The values in this table are calculated minimum direct gaps for 10 crystals of space group P-6m2, obtained with PBE as implemented in FLEUR. The crystal structures were relaxed beforehand with rev-vdW-DF2. Unlike the other columns, the mean atomic mass follows directly from each formula.

| crystal | mean atomic mass (u) | minimum direct gap (eV) |
|---|---|---|
| WMoTe2Se2 | 115.49 | 0.44 |
| GaTe | 98.66 | 0.45 |
| MoTeSe | 100.84 | 0.59 |
| CaInH2N | 34.18 | 0.62 |
| BAs | 42.87 | 0.64 |
| WTeSe | 130.14 | 0.65 |
| WMoTe4 | 131.70 | 0.91 |
| WMoS4 | 68.01 | 1.50 |
| Ge3SnI8 | 112.65 | 1.94 |
| BN | 12.41 | 4.42 |

The mean atomic mass and the minimum direct gap show no clear relation in this table.